### Computed ionisation energy, band gap and electron affinity across films with (010) faces

The table lists the ionisation energy, band gap and electron affinity of 14 films with (010) faces, calculated with r2SCAN in VASP.

| crystal | crystal structure | film | ionisation energy (eV) | band gap (eV) | electron affinity (eV) |
|---|---|---|---|---|---|
| GeSn2N4(010) | P2_1/m | 6.6 Å | 6.08 | 0.711 | 5.373 |
| SiGeO4(010) | Cmmm | 9.2 Å | 7.87 | 2.711 | 5.160 |
| OsP2(010) | Pnnm | 8.8 Å | 5.39 | 0.271 | 5.119 |
| Cu2SnS3(010) | Cc | 11.6 Å | 5.00 | 0.320 | 4.681 |
| Cu2GeSe3(010) | Cc | 11.9 Å | 4.91 | 0.311 | 4.602 |
| Al2Ga2AsP3(010) | Cm | 9.8 Å | 5.67 | 1.264 | 4.404 |
| GaIn2AsP2(010) | Cc | 12.3 Å | 5.38 | 1.378 | 4.003 |
| YNbO4(010) | C2/c | 16.4 Å | 7.41 | 3.821 | 3.591 |
| Al5SbAs2P2(010) | Imm2 | 4.0 Å | 5.12 | 1.636 | 3.486 |
| HfO2(010) | Pca2_1 | 5.0 Å | 7.52 | 4.055 | 3.462 |
| NbAlO4(010) | Pbcn | 5.6 Å | 7.76 | 4.326 | 3.434 |
| ThTi2O6(010) | C2/m | 7.6 Å | 6.69 | 3.564 | 3.130 |
| ZnCdTe2(010) | Cm | 4.4 Å | 5.61 | 2.563 | 3.046 |
| MgSiN2(010) | Pna2_1 | 9.7 Å | 5.67 | 3.470 | 2.198 |

The band gap is largest for NbAlO4(010) and smallest for OsP2(010). On the whole, the band gap and the ionisation energy rise together, with a larger band gap mostly matching a higher ionisation energy. YNbO4(010) and SiGeO4(010) run against this tendency. YNbO4(010) has the larger band gap of the two (3.821 eV against 2.711 eV), yet its ionisation energy is lower (7.41 eV against 7.87 eV). The same kind of deviation occurs for Al5SbAs2P2(010) and GeSn2N4(010). Al5SbAs2P2(010) shows the larger band gap of the two, 1.636 eV compared with 0.711 eV. Its ionisation energy is still lower than that of GeSn2N4(010), 5.12 eV compared with 6.08 eV.